Computed density of states near the Fermi level, volume per atom and density of selected crystals that contain nickel

The table below lists the density of states near the Fermi level, volume per atom and density of 18 crystals that contain nickel, as calculated with r2SCAN+rVV10 in the unnamed plane-wave code.

```
crystal,structure,DOS within 0.2 eV of the Fermi level (states/eV per atom),volume per atom (Å³),density (g/cm³)
AlNi2AgTe4,I-42m,0.650,26.1,6.075
LiNiSO,P3m1,0.536,11.1,4.244
Ti3Ni2Mo,P4/mmm,1.067,14.0,7.034
Al3CoNi2,P-3m1,0.641,11.5,6.175
Al3NiCuPt,Amm2,0.302,13.2,8.325
V7Ni,I4/mmm,0.910,12.7,6.779
NbNiGe,P6_3mc,0.539,14.3,8.671
NiPtGe2,Pmc2_1,0.281,14.7,11.280
NiMo,R-3m,1.151,13.1,9.791
NiPtSiGe,Pmn2_1,0.270,14.2,10.396
HfNiGe,P6_3mc,0.228,15.3,11.180
Ni2Cu7,P-31m,0.501,11.0,9.414
NiIrGe,P4/nmm,0.881,13.0,13.746
In3NiAg,P3m1,0.223,19.5,8.694
Zn3Ni3Ge2,Pmm2,0.369,12.5,8.577
NiPtSi2,Pmc2_1,0.216,13.4,9.635
Ni3IrSi4,R3,0.240,11.6,8.577
CoNi2Si6,Immm,0.125,12.6,5.033
```

With 1.151 states/eV per atom, NiMo shows the highest density of states near the Fermi level of the set, while CoNi2Si6, with 0.125 states/eV per atom, shows the lowest. Within this table, the density of states near the Fermi level and the density show no clear relation to each other.